Computed Debye temperature and maximum zone-centre phonon frequency without LO shift of some crystals of 5 elements

Here we compare 11 crystals of 5 elements by their Debye temperature and maximum zone-centre phonon frequency without LO shift. The values are not measured but calculated, with MACE-MPA-0 in MACE.

```
crystal	elastic Debye temperature (K)	max. phonon at Γ, no LO shift (cm⁻¹)
Ba2LaCu2BiO7 (Pmm2)	340.1	517.85
MgAlGa3CdO8 (R3m)	523.3	719.50
YNbSiGeO8 (I-4m2)	576.4	980.79
Y2Sc2AlInAs6 (P2/m)	294.0	216.92
ZnGa2In2CdO8 (Pm)	391.2	588.41
Sr2MnAlO5F (Pmmm)	629.9	545.89
MgZnGa2In2O8 (Pm)	456.3	605.30
KNaTaNbO6 (R3)	362.4	768.49
La3Y3TaNbSe14 (P1)	191.4	246.76
Ca4AlGa3Si4H4 (P3m1)	449.7	1206.20
Cu2HgSiTe3Se (Cm)	194.8	330.17
```

There is a tendency for maximum zone-centre phonon frequency without LO shift and Debye temperature to go together: a higher maximum zone-centre phonon frequency without LO shift generally comes with a higher Debye temperature. Compare KNaTaNbO6 with Sr2MnAlO5F. The maximum zone-centre phonon frequency without LO shift of KNaTaNbO6 is 768.49 cm⁻¹, that of Sr2MnAlO5F 545.89 cm⁻¹, and yet the Debye temperature of KNaTaNbO6 (362.4 K) is lower than that of Sr2MnAlO5F (629.9 K). The comparison of Ca4AlGa3Si4H4 with MgAlGa3CdO8 provides a further case. For Ca4AlGa3Si4H4 the maximum zone-centre phonon frequency without LO shift is 1206.20 cm⁻¹, which is higher than the 719.50 cm⁻¹ found for MgAlGa3CdO8, and yet the Debye temperature of Ca4AlGa3Si4H4, at 449.7 K, is lower than that of MgAlGa3CdO8, at 523.3 K. The maximum zone-centre phonon frequency without LO shift ranges from 216.92 cm⁻¹ for Y2Sc2AlInAs6 to 1206.20 cm⁻¹ for Ca4AlGa3Si4H4. If we separate the 3 crystals that contain silicon from the rest, we find a mean maximum zone-centre phonon frequency without LO shift of 839.05 cm⁻¹ for them and of 526.14 cm⁻¹ for the others.